### Computed values of mean nearest-neighbour distance, density of states near the Fermi level and product of resistivity and mean free path for crystals of space group Pmm2

Calculations with r2SCAN in the unnamed plane-wave code gave the mean nearest-neighbour distance, density of states near the Fermi level and product of resistivity and mean free path of 12 crystals of space group Pmm2, which are collected in this table.

| crystal | mean nearest-neighbour distance (Å) | DOS within 0.2 eV of the Fermi level (states/eV per atom) | resistivity × mean free path (×10⁻¹⁶ Ω m²) |
|---|---|---|---|
| TaWSiC | 2.31 | 0.39 | 15.15 |
| Ta2SiC | 2.36 | 0.52 | 14.24 |
| CuIrMo2 | 2.68 | 0.66 | 8.98 |
| NbWC2 | 2.21 | 0.60 | 8.88 |
| AlBPN | 1.79 | 0.16 | 14.74 |
| NiPtMo2 | 2.67 | 0.76 | 9.10 |
| PtIrWMo | 2.73 | 0.48 | 10.08 |
| Au3Pd | 2.83 | 0.31 | 10.48 |
| AgIrW2 | 2.76 | 0.62 | 10.24 |
| Nb2CuIr | 2.73 | 0.80 | 10.13 |
| AlAsPN | 2.08 | 0.19 | 22.91 |
| AgPtW2 | 2.73 | 0.49 | 12.89 |

In most cases, a higher density of states near the Fermi level went with a smaller product of resistivity and mean free path. Nb2CuIr and NbWC2 went against this. With a density of states near the Fermi level of 0.80 states/eV per atom, Nb2CuIr exceeded NbWC2, at 0.60 states/eV per atom, yet the product of resistivity and mean free path of Nb2CuIr was 10.13 ×10⁻¹⁶ Ω m² and thus larger than the 8.88 ×10⁻¹⁶ Ω m² of NbWC2. The values for Ta2SiC and PtIrWMo did not follow the tendency either. The density of states near the Fermi level was 0.52 states/eV per atom for Ta2SiC and 0.48 states/eV per atom for PtIrWMo, so it was higher for Ta2SiC, and yet the product of resistivity and mean free path of Ta2SiC, at 14.24 ×10⁻¹⁶ Ω m², was larger than the 10.08 ×10⁻¹⁶ Ω m² of PtIrWMo. Of the crystals in the table, 4 contain iridium. Their density of states near the Fermi level averaged 0.64 states/eV per atom, whereas the others averaged 0.43 states/eV per atom. No crystal in the table had a density of states near the Fermi level above that of Nb2CuIr, which was 0.80 states/eV per atom, or below that of AlBPN, which was 0.16 states/eV per atom.